## Results for crystals of space group P3m1: volume per atom, formation energy and density

We computed volume per atom, formation energy and density with PET-MAD-S 1.6+D3(BJ) in UPET 0.3.1 for 14 crystals of space group P3m1, and the table gives the results.

| crystal | volume per atom (Å³) | formation energy (eV/atom) | density (g/cm³) |
|---|---|---|---|
| Ga3InS4 | 22.50 | -0.80 | 4.172 |
| Ga7InP8 | 20.60 | -0.47 | 4.286 |
| Zr3TiSe4S4 | 23.11 | -1.64 | 4.585 |
| Sn4SeS7 | 23.25 | -0.58 | 4.631 |
| Zn3CdSeS3 | 21.36 | -0.94 | 4.699 |
| GeSeS | 21.20 | -0.26 | 4.796 |
| SnSeS | 24.39 | -0.50 | 5.214 |
| Ga7InTe3Se5 | 27.19 | -0.57 | 5.270 |
| GaInTeSe | 29.77 | -0.55 | 5.454 |
| MgZnHg2S4 | 23.14 | -0.80 | 5.553 |
| In6SbAs5 | 28.99 | -0.33 | 5.659 |
| YAgSe2 | 25.92 | -1.42 | 5.682 |
| Cd2TeSe | 31.44 | -0.62 | 5.697 |
| ZnHgAsI | 28.91 | -0.32 | 6.718 |

If you compare crystals two at a time, the one with the larger volume per atom mostly also has the higher density. The tendency does not hold for Zr3TiSe4S4 and GeSeS. The volume per atom is 23.11 Å³ for Zr3TiSe4S4 and 21.20 Å³ for GeSeS, while the density is 4.585 g/cm³ and 4.796 g/cm³ respectively, so the density of Zr3TiSe4S4 is lower. To get the density, divide the mean atomic mass (in u) by the volume per atom (in Å³) and multiply by 1.6605. The result is in g/cm³. For the density, the extremes are ZnHgAsI (6.718 g/cm³) and Ga3InS4 (4.172 g/cm³).